For 11 crystals that contain aluminium, we calculated the density, volume per atom and density of states at the Fermi level with PBE+D3(BJ) in CP2K, and the results are collected in the table below.

```
crystal     structure  density (g/cm³)  volume per atom (Å³)  DOS at the Fermi level (states/eV per atom)
ZnAlCuBi2        Pmmm            8.275                 23.03                                         0.49
ZnAlCuAs2        Pmmm            5.325                 19.07                                         0.47
Al3Sb          I4/mmm            4.411                 19.08                                         0.47
Al3In          I4/mmm            4.400                 18.47                                         0.44
ZnAlCuSb2        Pmmm            6.272                 21.15                                         0.42
AlIn2Te2S2       P3m1            4.964                 27.52                                         0.42
ZnAlCuP2         Pmmm            4.156                 17.41                                         0.40
Al3Sn          I4/mmm            4.389                 18.88                                         0.39
Al3Cu          I4/mmm            4.132                 14.52                                         0.33
AlP         rock salt            3.061                 15.72                                         0.33
AlP         NiAs type            3.076                 15.64                                         0.16
```

At 0.49 states/eV per atom, the density of states at the Fermi level of ZnAlCuBi2 is the highest in the table. That of AlP (NiAs type), 0.16 states/eV per atom, is the lowest. Crystals with a higher density of states at the Fermi level tend to have a higher density as well. Exceptions do occur. Al3Sb has a higher density of states at the Fermi level than ZnAlCuSb2 (0.47 states/eV per atom against 0.42 states/eV per atom), yet its density is lower (4.411 g/cm³ against 6.272 g/cm³). Of the crystals in the table, 3 contain phosphorus. Their mean density of states at the Fermi level is 0.30 states/eV per atom, whereas that of the others is 0.43 states/eV per atom. Down the group, the density of states at the Fermi level varies non-monotonically (ZnAlCuP2 0.40 states/eV per atom, ZnAlCuAs2 0.47 states/eV per atom, ZnAlCuSb2 0.42 states/eV per atom, ZnAlCuBi2 0.49 states/eV per atom).